## Point defects in crystals that contain hafnium: defect formation energy and maximum gap near the Fermi level

Listed: 7 point defects in crystals that contain hafnium, with their defect formation energy and maximum gap near the Fermi level from PBEsol calculations in SIESTA 5.4.2.

```
crystal    crystal structure                                                                    defect  defect formation energy (eV)  max. gap near the Fermi level (eV)
Zr3HfO8                I-42m                                Zr vacancy (site 2 of 2), cell of 23 atoms                          17.0                                3.70
HfO2                P4_2/nmc  Hf interstitial, −3% biaxial strain in the (001) plane, cell of 25 atoms                          16.5                                1.58
HfSnO4                    Cm                                Sn vacancy (site 2 of 2), cell of 35 atoms                          11.3                                1.47
Ca6HfO8                Fm-3m                                              Ca vacancy, cell of 29 atoms                           9.2                                4.06
Hf2SiSnO8              I-4m2                         Sn-on-Hf antisite (8-fold site), cell of 24 atoms                           6.9                                2.37
HfZn4SiO8                I-4                                         Si interstitial, cell of 29 atoms                           2.4                                1.55
HfSi2N4                  R3m                         Si-on-Hf antisite (4-fold site), cell of 28 atoms                           1.1                                2.06
```

In this table, maximum gap near the Fermi level and defect formation energy show no clear relation. Range of the maximum gap near the Fermi level: from 1.47 eV for the Sn vacancy in HfSnO4 to 4.06 eV for the Ca vacancy in Ca6HfO8. The defects are neutral, and their energies are for atoms exchanged with the pure elements.